Crystals that contain tellurium, calculated band gap and mean nearest-neighbour distance

Calculated values of band gap and mean nearest-neighbour distance are given below for 8 crystals that contain tellurium. All calculations used rev-vdW-DF2 and were run in VASP.

| crystal | structure | band gap (eV) | mean nearest-neighbour distance (Å) |
|---|---|---|---|
| Si2Te5SeC | P3m1 | 0.000 | 2.73 |
| VPtTe2Se2 | P-6m2 | 0.000 | 2.63 |
| HfNbTe3S | P3m1 | 0.000 | 2.74 |
| PtWTe2Se2 | P2/m | 0.000 | 2.61 |
| Mo4Te2Se3S3 | P3m1 | 0.304 | 2.52 |
| SiTe | Cmc2_1 | 0.328 | 2.47 |
| Ga4TeSe3 | P-3m1 | 0.424 | 2.50 |
| W4Te3Se5 | Cm | 0.861 | 2.59 |

On the whole, crystals with a larger mean nearest-neighbour distance have a smaller band gap. Compare W4Te3Se5 with SiTe: mean nearest-neighbour distance 2.59 Å against 2.47 Å, band gap 0.861 eV against 0.328 eV. Here the larger mean nearest-neighbour distance comes with a larger band gap, contrary to the tendency.